### Calculated minimum optical phonon frequency and elastic constant C11 for crystals that contain molybdenum

The table below covers 11 crystals that contain molybdenum. The minimum optical phonon frequency and elastic constant C11 in it were calculated with PBEsol, using SIESTA 5.4.2.

```
crystal,structure,min. optical phonon at Γ (cm⁻¹),C11 (GPa)
HfMoN2,P-6m2,156.6,547.23
AgMo3,Cu3Au type,157.9,300.28
TiMoN2,P-6m2,245.7,608.63
TiMoN2,P-3m1,232.2,568.53
AgMoO3,cubic perovskite,91.1,442.99
HfMo2,cubic Laves,140.2,301.72
HfMoN2,P-3m1,155.5,504.18
ZrMoN2,P4/mmm,-117.3,457.28
TiNb2MoN4,P3m1,140.2,565.21
Al3Mo,I4/mmm,199.1,167.02
AlOs2Mo,Heusler,178.2,422.47
```

Among these crystals, TiMoN2 (P-6m2) has the highest elastic constant C11, 608.63 GPa, while Al3Mo has the lowest, 167.02 GPa. For minimum optical phonon frequency and elastic constant C11, there's no clear pattern across the table. The 6 crystals that contain nitrogen have a mean elastic constant C11 of 541.84 GPa, and the rest have one of 326.90 GPa. One thing to keep in mind when reading the table: the negative phonon frequencies are really imaginary frequencies, and they mean the structure is not stable as it stands.